### Calculated minimum direct gap and formation energy of crystals of space group Immm that contain fluorine

The minimum direct gap and formation energy of 10 crystals of space group Immm that contain fluorine are listed in the table below. All values were calculated at the PBEsol level with Quantum ESPRESSO.

\begin{tabular}{lrr}
\hline
crystal & minimum direct gap (eV) & formation energy (eV/atom) \\
\hline
Sr2CaF6 & 7.02 & -3.9560 \\
Ca2MgF6 & 6.83 & -3.7541 \\
Ca2BeF6 & 6.02 & -3.3881 \\
Ca2ZnF6 & 5.33 & -3.3464 \\
CaZnCd2F8 & 3.72 & -2.6046 \\
MgZnCd2F8 & 3.50 & -2.5075 \\
Cs3HF2 & 3.35 & -1.8655 \\
ZnSn2F6 & 3.18 & -2.1816 \\
ZnCd2F6 & 3.15 & -2.1554 \\
Cd2HgF6 & 1.80 & -1.9095 \\
\hline
\end{tabular}

In most cases, the formation energy is lower where the minimum direct gap is larger. A deviation is observed for Cs3HF2 compared with ZnCd2F6. Its minimum direct gap is larger (3.35 eV against 3.15 eV), but its formation energy (-1.8655 eV/atom) is higher than that of ZnCd2F6 (-2.1554 eV/atom).

The largest minimum direct gap in the table is found for Sr2CaF6 (7.02 eV), and the smallest for Cd2HgF6 (1.80 eV). The 5 crystals that contain calcium have a mean minimum direct gap of 5.78 eV, compared with 3.00 eV for the others.